In this exercise we examine 9 crystals of two elements. The table reports their degree of spin polarisation near the Fermi level and density of states near the Fermi level, each calculated with PBEsol as implemented in FLEUR MaX-R8.1. The geometries were not optimized anew: they had been relaxed beforehand with LDA.

| crystal | structure | degree of spin polarisation (%) | DOS within 0.2 eV of the Fermi level (states/eV per atom) |
|---|---|---|---|
| Fe4C | Pm-3m | 39 | 1.2 |
| Co2B | I4/mcm | 48 | 1.0 |
| FePt | CsCl type | 81 | 1.4 |
| GdN | rock salt | 61 | 0.1 |
| Fe4As | Pm-3m | 71 | 1.1 |
| MnIr | P4/mmm | 12 | 1.0 |
| ErCd | CsCl type | 93 | 8.3 |
| NiPt | R-3m | 62 | 1.4 |
| NiPd | R-3m | 74 | 1.5 |

The density of states near the Fermi level ranges from 0.1 states/eV per atom for GdN to 8.3 states/eV per atom for ErCd. A general tendency may be observed here: the higher the degree of spin polarisation near the Fermi level, the higher, as a rule, the density of states near the Fermi level. One exception is GdN. Its degree of spin polarisation near the Fermi level of 61 % exceeds the 39 % of Fe4C, while its density of states near the Fermi level, at 0.1 states/eV per atom, is lower than that of Fe4C, at 1.2 states/eV per atom.